Each row of the table below is one of 12 sheets that contain chromium. The columns give the band gap and maximum atomic spin moment, which we calculated with HSE06 in VASP 6.6.1. Before these calculations, the crystal structures had been relaxed with PBE.

<table>
<tr><th>crystal</th><th>band gap (eV)</th><th>max. spin moment of an atom (μB)</th></tr>
<tr><td>CrS2</td><td>0.000</td><td>2.83</td></tr>
<tr><td>CrSe2</td><td>0.000</td><td>3.05</td></tr>
<tr><td>Mn2CrO6</td><td>2.026</td><td>3.10</td></tr>
<tr><td>CrBr3</td><td>3.039</td><td>3.12</td></tr>
<tr><td>Cr2Si2TeS5</td><td>1.784</td><td>3.18</td></tr>
<tr><td>CrSiTeS2</td><td>1.683</td><td>3.23</td></tr>
<tr><td>NbCrTe4</td><td>0.000</td><td>3.26</td></tr>
<tr><td>CrI3</td><td>2.026</td><td>3.28</td></tr>
<tr><td>CrMoGe2Se6</td><td>1.479</td><td>3.31</td></tr>
<tr><td>Cr2Si2Te5S</td><td>1.108</td><td>3.41</td></tr>
<tr><td>CrI2</td><td>2.382</td><td>3.85</td></tr>
<tr><td>CrBi2Te2S2</td><td>0.000</td><td>3.90</td></tr>
</table>

The maximum atomic spin moment was largest for CrBi2Te2S2 at 3.90 μB and smallest for CrS2 at 2.83 μB. We also compared the maximum atomic spin moment with the band gap, but in this table the two showed no clear relation. With a maximum atomic spin moment of 3.26 μB, NbCrTe4 was almost level with CrI3 at 3.28 μB. The band gap, however, was 0.000 eV for NbCrTe4 and 2.026 eV for CrI3.